This log entry collects the volume per atom and band gap of 11 crystals that contain oxygen, calculated at the PBEsol level in the unnamed code. The column for mean atomic mass is fixed by each formula and was not calculated.

```
crystal,volume per atom (Å³),mean atomic mass (u),band gap (eV)
Al2CO (P-6m2),10.5,20,1.80
V2O5 (Cmmm),11.3,26,0.00
Na6WSiO8 (P2),11.7,30,3.06
HfNb3O8 (Pmmm),11.9,49,0.00
Ca2ZrTiO6 (P4/mcc),12.0,32,2.83
Hf4C3O (Cmmm),12.1,96,0.00
Sr2HfTiO6 (Pmm2),13.0,50,2.53
AlInCd2O5 (P6_3/mmc),13.1,50,0.32
HfTiSn2O6 (Pmm2),13.4,56,1.45
MoO3 (P4/ncc),13.5,36,0.65
ZrHfPb2O6 (Amm2),14.3,78,2.59
```

On the whole, mean atomic mass and volume per atom rise together. Where the mean atomic mass is higher, the volume per atom is mostly larger too. An exception is Hf4C3O against MoO3. Its mean atomic mass is higher (96 u against 36 u), yet its volume per atom is smaller (12.1 Å³ against 13.5 Å³). Looking down the volume per atom column, the values run from 10.5 Å³ for Al2CO to 14.3 Å³ for ZrHfPb2O6. Some of these crystals exist only on paper, and the calculations here do not show which of them can be made.